# Results for crystals that contain zinc: effective hole mass and band gap

For 17 crystals that contain zinc, the effective hole mass and band gap were calculated with PBEsol using SIESTA 5.4.2, and the table gives the results.

| crystal | structure | hole mass (mₑ) | band gap (eV) |
|---|---|---|---|
| MgZn5O6 | C222 | 0.55 | 1.16 |
| Mg2Zn5CdO8 | P1 | 0.66 | 1.12 |
| Zn2Ga3InTe8 | C2 | 0.19 | 1.01 |
| KZnSb | P-6m2 | 0.14 | 0.60 |
| ZnCu2GeS4 | I-4 | 0.36 | 0.81 |
| Mg3Zn2CdSe3S3 | Cm | 0.43 | 1.73 |
| ZnCdGeO4 | Pmc2_1 | 2.01 | 0.96 |
| ZnSnAsP | I2_12_12_1 | 0.07 | 0.36 |
| Y4MgZnS8 | F-43m | 0.55 | 1.02 |
| ZnSiSbP | I2_12_12_1 | 0.15 | 0.40 |
| ZnCO3 | R-3c | 1.67 | 3.75 |
| ZnHgSiS4 | I-4 | 0.71 | 1.87 |
| ZnIn2S4 | spinel | 0.89 | 1.42 |
| KZnAs | P-6m2 | 0.17 | 0.43 |
| Zn4PbSe5 | R3m | 0.44 | 0.69 |
| Sc2ZnS4 | spinel | 0.40 | 0.40 |
| ZnCu2SiS4 | I-4 | 0.98 | 1.92 |

The effective hole mass and the band gap mostly rise together across the table. Compare ZnCdGeO4 with Mg3Zn2CdSe3S3: the effective hole mass is 2.01 mₑ against 0.43 mₑ, while the band gap is 0.96 eV against 1.73 eV, so ZnCdGeO4 has the smaller band gap despite the larger effective hole mass. The 4 crystals that contain oxygen have a mean effective hole mass of 1.22 mₑ, the others one of 0.42 mₑ. Of all entries, ZnCdGeO4 reaches the largest effective hole mass (2.01 mₑ) and ZnSnAsP the smallest (0.07 mₑ). Measured band gaps are usually larger than those from PBEsol.